Calculated minimum optical phonon frequency and density of crystals of three elements

The table below lists the minimum optical phonon frequency and density of 18 crystals of three elements, which we calculate with PBE in SIESTA.

| crystal | structure | min. optical phonon at Γ (cm⁻¹) | density (g/cm³) |
|---|---|---|---|
| Ca3PbO | Pm-3m | 87 | 4.9 |
| Ru3GaC | Pm-3m | −69 | 9.8 |
| TiMoN2 | R-3m | 125 | 7.2 |
| ScIn3N4 | Pm-3m | 111 | 7.2 |
| WMoN2 | P6_3/mmc | 75 | 12.5 |
| In4NiCu | I422 | 83 | 8.2 |
| GaInAs2 | P3m1 | 47 | 5.1 |
| KTaO3 | R-3 | 95 | 5.7 |
| Ti6ZnSn | P-6m2 | 114 | 5.7 |
| GaIn2As3 | I-4m2 | 49 | 5.2 |
| ScInN2 | Pmmn | 109 | 6.3 |
| Cu2AgPd | P4/mmm | 109 | 10.0 |
| CaFeH3 | cubic perovskite | 239 | 3.7 |
| WSnS5 | I4mm | −31 | 3.4 |
| Mg3NF3 | Pm-3m | 194 | 3.0 |
| Mg2ZnN2 | P-3m1 | 98 | 4.0 |
| CaZn2Sb2 | P-3m1 | 57 | 5.3 |
| AlIn2As3 | I-4m2 | 51 | 4.8 |

CaFeH3 has the highest minimum optical phonon frequency in the table, 239 cm⁻¹, and Ru3GaC has the lowest, −69 cm⁻¹. The table shows no clear relation between the minimum optical phonon frequency and the density.

The table lists imaginary phonon frequencies as negative numbers. Any negative value therefore marks a structure that is not stable in this form.